### Calculated effective electron mass, volume per atom and effective hole mass for crystals that contain selenium

For 11 crystals that contain selenium, we calculated the effective electron mass, volume per atom and effective hole mass with r2SCAN in VASP 6.6.1, and the results are gathered in the table below. Unlike the other columns, the mean atomic mass needs no calculation of the crystal. The formula fixes it.

| crystal | electron mass (mₑ) | mean atomic mass (u) | volume per atom (Å³) | hole mass (mₑ) |
|---|---|---|---|---|
| LiAsSe2 (R3m) | 0.19 | 60.0 | 21.14 | 0.47 |
| Mg2PbSe2S (Cmc2_1) | 0.95 | 74.3 | 28.52 | 1.16 |
| Ga3InHg2Se8 (C2) | 0.14 | 96.9 | 27.14 | 0.29 |
| HfSn3Se4S4 (R3m) | 0.39 | 81.6 | 25.33 | 0.52 |
| Pb4Se3S (P-6m2) | 0.28 | 137.2 | 35.16 | 0.28 |
| AlAgTeSe (I2_12_12_1) | 0.16 | 85.4 | 27.55 | 0.50 |
| Ge5SnTeSe5 (P3m1) | 0.26 | 83.7 | 25.08 | 0.45 |
| KFeSe2 (C2/c) | 3.13 | 63.2 | 28.01 | 1.05 |
| NaLiTa2Se6 (Amm2) | 0.78 | 86.6 | 34.44 | 0.85 |
| ZnCd4HgTe3Se3 (Cm) | 0.07 | 111.3 | 31.00 | 0.19 |
| Cd2Pb3TeSe4 (Cm) | 0.23 | 129.0 | 27.93 | 0.26 |

Among these crystals, KFeSe2 has the largest effective electron mass, at 3.13 mₑ, and ZnCd4HgTe3Se3 the smallest effective electron mass, at 0.07 mₑ. Crystals with a larger effective electron mass mostly have a larger effective hole mass as well, although this is a tendency rather than a strict rule. Not every pair follows this. Although Pb4Se3S has a larger effective electron mass than AlAgTeSe (0.28 mₑ against 0.16 mₑ), its effective hole mass is smaller (0.28 mₑ against 0.50 mₑ).